# Maximum atomic spin moment and gap between filled and empty levels of point defects in crystals that contain oxygen

This table holds the maximum atomic spin moment and gap between filled and empty levels of 14 point defects in crystals that contain oxygen. The numbers come from r2SCANh calculations run in the unnamed plane-wave code. The structures used here come from an earlier relaxation with PBE, which is another method.

```
crystal       crystal structure                                      defect  max. spin moment of an atom (μB)  gap between filled and empty levels (eV)
NaNbO3                      R3c                   F-doped, cell of 30 atoms                               0.2                                     0.000
Al2O3                      C2/m                                    12.5% Ge                               0.2                                     1.153
SrWO4                  I4_1/amd                                     12.5% V                               0.3                                     1.025
MgZnO2                     P3m1                  Ag-doped, cell of 36 atoms                               0.3                                     0.000
BaSr2MgGe2O8              P-3m1                   P-doped, cell of 28 atoms                               0.3                                     0.000
Mg2SiO4                  spinel                  Ag-doped, cell of 56 atoms                               0.4                                     0.000
GaBiO3                      R3c                                     16.7% N                               0.5                                     1.260
Sc2O3                      R-3c                   N-doped, cell of 40 atoms                               0.7                                     2.467
TiSn3O8                    C222            F interstitial, cell of 37 atoms                               0.7                                     2.509
ZrHfTi2O8                   I-4  Ti vacancy (site 1 of 2), cell of 23 atoms                               0.7                                     1.649
CdSO4                    Pmn2_1                  Cu-doped, cell of 24 atoms                               0.8                                     2.351
TiO2                      Fd-3m                Ti vacancy, cell of 23 atoms                               0.8                                     0.000
Li2PNO6                     R32                                    7.14% Pt                               0.9                                     0.000
Li2MgMn3O8                 R-3m         Li-on-Mn antisite, cell of 28 atoms                               2.6                                     0.482
```

Plot maximum atomic spin moment against gap between filled and empty levels for these crystals. The points show no clear pattern. The mean gap between filled and empty levels is 0.120 eV for the 4 crystals that contain magnesium. It is 1.241 eV for the remaining crystals.